We calculated the densities of states near the Fermi level of 12 crystals that contain aluminium. The calculations used r2SCAN and were run in VASP. The crystal structures were relaxed beforehand with another method, PBEsol. The mean atomic mass comes from the formula, not from the calculations.

| crystal | structure | mean atomic mass (u) | DOS within 0.2 eV of the Fermi level (states/eV per atom) |
|---|---|---|---|
| La2AlNiO6 | P4/mmm | 45.95 | 0.12 |
| AlFe3C | Pm-3m | 41.31 | 0.72 |
| TiAl6Ni | C2/m | 33.56 | 0.38 |
| AlCo | CsCl type | 42.96 | 0.35 |
| AlCd | R-3m | 69.70 | 0.30 |
| Cr4AlGaC2 | P-6m2 | 41.09 | 0.69 |
| Al2CoPt | Pmc2_1 | 76.99 | 0.54 |
| Al2Cu | P2/m | 39.17 | 0.27 |
| TiAl3CoW | Amm2 | 61.93 | 0.54 |
| AlCu2Ag2 | R3m | 73.96 | 0.28 |
| Al4Te | P4_2/nmc | 47.11 | 0.41 |
| TiTaAlRu | Pmmm | 89.22 | 0.80 |

The data give no clear trend between the density of states near the Fermi level and the mean atomic mass. The density of states near the Fermi level is highest for TiTaAlRu (0.80 states/eV per atom) and lowest for La2AlNiO6 (0.12 states/eV per atom).